**Volume per atom and Fermi velocity of crystals of space group P-6m2: calculated values**

Listed below are 8 crystals of space group P-6m2 with their volume per atom and Fermi velocity, calculated in Quantum ESPRESSO 7.5 at the PBE level. The mean atomic mass requires no calculation. It is fixed by the formula.

| crystal | volume per atom (Å³) | mean Fermi velocity (×10⁵ m/s) | mean atomic mass (u) |
|---|---|---|---|
| OsBC | 9.42 | 5.366 | 71 |
| TiPbN2 | 15.47 | 2.897 | 71 |
| TiNbC2 | 11.25 | 2.816 | 41 |
| CrWN2 | 9.49 | 2.403 | 66 |
| SrTiN2 | 15.99 | 2.244 | 41 |
| Ti2IN | 15.56 | 2.223 | 59 |
| Co2SO | 10.45 | 1.854 | 41 |
| CoBC | 7.75 | 1.845 | 27 |

The Fermi velocity is highest for OsBC, at 5.366 ×10⁵ m/s, and lowest for CoBC, at 1.845 ×10⁵ m/s. Ordering the crystals by mean atomic mass shows that the Fermi velocity is generally higher where the mean atomic mass is higher. The tendency does not hold for Ti2IN compared with TiNbC2. Although the mean atomic mass of Ti2IN is higher, at 59 u against 41 u, its Fermi velocity of 2.223 ×10⁵ m/s is lower than the 2.816 ×10⁵ m/s of TiNbC2. The 3 crystals that contain carbon have a mean Fermi velocity of 3.342 ×10⁵ m/s, the others a mean of 2.324 ×10⁵ m/s.